**Elastic constant C13, elastic constant C11 and volume per atom for a set of crystals that contain scandium**

The table lists the elastic constant C13, elastic constant C11 and volume per atom of 9 crystals that contain scandium, calculated with MACE-MPA-0 in MACE 0.3.16.

\begin{tabular}{lrrr}
\hline
crystal & C13 (GPa) & C11 (GPa) & volume per atom (Å³) \\
\hline
GdScO3 (P-3m1) & 111.32 & 237.65 & 12.816 \\
ScZr3Al12 (P4mm) & 58.72 & 189.87 & 17.212 \\
ScCuSn2O6 (R3) & 77.22 & 251.74 & 12.491 \\
ScNbBr2N2 (P-6m2) & 29.92 & 106.53 & 18.783 \\
La2YScO6 (P3m1) & 78.90 & 141.49 & 14.481 \\
ScRu2BiO6 (R3) & 150.62 & 221.68 & 12.326 \\
Sc2GaIn2N5 (R3m) & 84.65 & 323.89 & 11.757 \\
RbScSiO4 (P6\_3) & 18.17 & 67.76 & 18.176 \\
La2ScGaO6 (P4/mmm) & 99.61 & 291.50 & 12.736 \\
\hline
\end{tabular}

With 18.783 Å³, the volume per atom of ScNbBr2N2 is the largest in the set. With 11.757 Å³, that of Sc2GaIn2N5 is the smallest. Crystals with a higher elastic constant C11 tend to have a smaller volume per atom, although not without exception. One deviation concerns La2ScGaO6 and ScRu2BiO6: with 291.50 GPa against 221.68 GPa, La2ScGaO6 has the higher elastic constant C11, yet its volume per atom, 12.736 Å³, is larger than the 12.326 Å³ of ScRu2BiO6.